The table lists 7 crystals of four elements with their effective hole mass, formation energy, minimum direct gap and density. All values were calculated with PBEsol in VASP.

```
crystal               hole mass (mₑ)  formation energy (eV/atom)  minimum direct gap (eV)  density (g/cm³)
Y2Ni2SiTe (R3m)                 0.35                      -0.848                     0.73            6.466
KNa4AuSb2 (R-3m)                0.34                      -0.430                     0.95            4.106
AlGaAsN (I2_12_12_1)            1.67                      -0.533                     1.32            4.878
Al5GaAs2P4 (Cm)                 0.35                      -0.492                     1.47            3.123
CsLuCdSe3 (Cmcm)                0.43                      -1.314                     2.04            6.075
MgHfAl2O6 (I-42m)               1.07                      -2.975                     2.99            6.277
Si2GeSnO8 (P3)                  2.52                      -2.180                     3.43            2.853
```

The minimum direct gap is largest for Si2GeSnO8 (3.43 eV) and smallest for Y2Ni2SiTe (0.73 eV). As a rule, the formation energy is lower where the minimum direct gap is larger. The rule does not always hold. Y2Ni2SiTe and Al5GaAs2P4 are a counterexample. With 1.47 eV against 0.73 eV, Al5GaAs2P4 has the larger minimum direct gap. But its formation energy is higher: -0.492 eV/atom, against -0.848 eV/atom for Y2Ni2SiTe. A calculated result does not mean the crystal can be made. Some of the crystals here are known only on paper.